Point defects in crystals that contain chlorine: calculated defect formation energy, outward shift of the neighbours and maximum shift of a host atom

The table below lists 16 point defects in crystals that contain chlorine together with their defect formation energy, outward shift of the neighbours and maximum shift of a host atom, all of which were calculated with MACE-MPA-0 in MACE 0.3.16.

| crystal | crystal structure | defect | defect formation energy (eV) | mean outward shift of neighbours (Å) | max. shift of a host atom (Å) |
|---|---|---|---|---|---|
| SrCl2 | fluorite | Cl vacancy, cell of 23 atoms | -0.74 | 0.1 | 0.154 |
| Li5PCl2 | P2/m | Li vacancy (site 3 of 5), cell of 31 atoms | 1.23 | -0.2 | 1.254 |
| Mg2PCl | P3m1 | Mg vacancy (4-fold site), cell of 35 atoms | 1.78 | 0.1 | 0.164 |
| NaAg3Br2Cl2 | P4mm | Cl vacancy (next to 5 Ag and 1 Na), cell of 31 atoms | 2.02 | -0.6 | 1.391 |
| BaSrBiCl | P4/mmm | Bi vacancy, cell of 31 atoms | 2.25 | 0.0 | 0.069 |
| Sr2SbCl | P3m1 | Sr vacancy (6-fold site), cell of 35 atoms | 2.28 | 0.5 | 0.855 |
| Cs2Rb2BrCl3 | Pmm2 | Cs vacancy (site 2 of 2), +0.8% biaxial strain in the (100) plane, cell of 31 atoms | 3.00 | 0.0 | 0.232 |
| Ca3PCl3 | Pm-3m | Ca vacancy, cell of 27 atoms | 3.33 | 0.1 | 0.141 |
| Cd2HgCl6 | – | Cd vacancy, sheet, cell of 26 atoms | 3.43 | 0.3 | 0.398 |
| NaLiBrCl | R3m | Li vacancy, cell of 27 atoms | 3.57 | 0.2 | 0.219 |
| BaCl2 | Pnma | Cl vacancy (12-fold site), cell of 23 atoms | 3.78 | -0.1 | 0.201 |
| CsCdCl3 | cubic perovskite | Cd vacancy, cell of 39 atoms | 4.09 | 0.2 | 0.199 |
| MgCdCl4 | – | Cd vacancy, sheet, cell of 23 atoms | 4.48 | 0.0 | 0.514 |
| CsClO4 | F-43m | Cs vacancy, cell of 23 atoms | 5.69 | 0.0 | 0.008 |
| Y4AsClO4 | P2/m | O vacancy (site 2 of 2), cell of 29 atoms | 6.63 | 0.1 | 0.121 |
| Ti2BrN2Cl | – | Ti vacancy (site 2 of 2), sheet, cell of 23 atoms | 8.06 | 0.2 | 0.218 |

Of all the crystals in the table, the Ti vacancy in Ti2BrN2Cl has the highest defect formation energy, at 8.06 eV, whereas the Cl vacancy in SrCl2 has the lowest defect formation energy, at -0.74 eV. Comparing the maximum shift of a host atom with the defect formation energy across the table, we find no consistent pattern connecting them. Among the crystals in the table, 3 contain strontium. Their mean defect formation energy is 1.26 eV, whereas the mean for the others is 3.93 eV.

The defects considered here are neutral, and their energies refer to atoms exchanged with the pure elements.